Here we turn to 7 crystals that contain calcium. Their density and maximum zone-centre phonon frequency without LO shift, as listed in the table, come from calculations with revPBE+D3(BJ) performed in VASP. Strictly speaking, the mean atomic mass is not an outcome of the calculations but a consequence of the composition given by the formula.

| crystal | structure | density (g/cm³) | mean atomic mass (u) | max. phonon at Γ, no LO shift (cm⁻¹) |
|---|---|---|---|---|
| CaS | rock salt | 2.708 | 36.1 | 244 |
| CaS | P6_3/mmc | 2.198 | 36.1 | 272 |
| CaS | zinc blende | 1.987 | 36.1 | 270 |
| Ca3GeO | Pm-3m | 3.418 | 41.8 | 361 |
| Ca3SnO | Pm-3m | 3.896 | 51.0 | 309 |
| BaCa3O | Pm-3m | 3.096 | 54.7 | 218 |
| Ca3PbO | Pm-3m | 5.166 | 68.7 | 297 |

The density ranges from 1.987 g/cm³ for CaS (zinc blende) to 5.166 g/cm³ for Ca3PbO. A higher mean atomic mass generally goes along with a higher density in this table. Counter to this trend, the mean atomic mass of BaCa3O (54.7 u) is higher than that of Ca3GeO (41.8 u), and yet the density of BaCa3O (3.096 g/cm³) is lower than that of Ca3GeO (3.418 g/cm³). Why BaCa3O is less dense than Ca3GeO despite its heavier atoms follows from the volumes per atom, 29.340 Å³ and 20.296 Å³. Density equals mean atomic mass over volume per atom, and the greater volume in BaCa3O outweighs the greater mass.